I computed outward shift of the neighbours, maximum shift of a host atom and defect formation energy for 9 point defects in crystals that contain tungsten with PBEsol, using VASP 6.6.1. The results are in the table.

\begin{tabular}{lrrrrr}
\hline
crystal & crystal structure & defect & mean outward shift of neighbours (Å) & max. shift of a host atom (Å) & defect formation energy (eV) \\
\hline
TiPd2WSi4 & P4/mmm & Pd-on-W antisite, cell of 32 atoms & 0.00 & 0.05 & -0.285 \\
WMoN2 & P-6m2 & N vacancy (next to 6 Mo), cell of 31 atoms & -0.01 & 0.11 & 0.568 \\
Ta2Al12WMo & Pmmm & Al vacancy (site 2 of 6), cell of 31 atoms & -0.04 & 0.09 & 1.155 \\
WSi2 & I4/mmm & W-on-Si antisite, −1.2\% biaxial strain in the (001) plane, cell of 27 atoms & 0.02 & 0.05 & 3.588 \\
W3MoSi8 & Cmmm & W vacancy (site 1 of 2), cell of 23 atoms & -0.05 & 0.06 & 3.707 \\
Ta2Nb3WC3N3 & P31m & Ta vacancy, cell of 35 atoms & 0.08 & 0.12 & 3.959 \\
TaWMo2C4 & P3m1 & Mo vacancy (site 2 of 2), cell of 31 atoms & 0.11 & 0.13 & 6.116 \\
ZnWO4 & P2/c & W vacancy, cell of 23 atoms & 0.19 & 0.36 & 16.687 \\
W3MoO12 & P4mm & W vacancy (site 2 of 3), cell of 31 atoms & 0.09 & 0.29 & 19.125 \\
\hline
\end{tabular}

3 crystals contain silicon. Their maximum shift of a host atom averages 0.05 Å, against 0.18 Å for the remaining ones. The maximum shift of a host atom and the defect formation energy tend to rise together in this table. Compare the N vacancy in WMoN2 and the W-on-Si antisite in WSi2. The maximum shift of a host atom of the N vacancy in WMoN2 is larger (0.11 Å against 0.05 Å), but its defect formation energy, 0.568 eV, is lower than that of the W-on-Si antisite in WSi2, 3.588 eV.

I treat the defects as neutral and take the pure elements as the source and sink of atoms.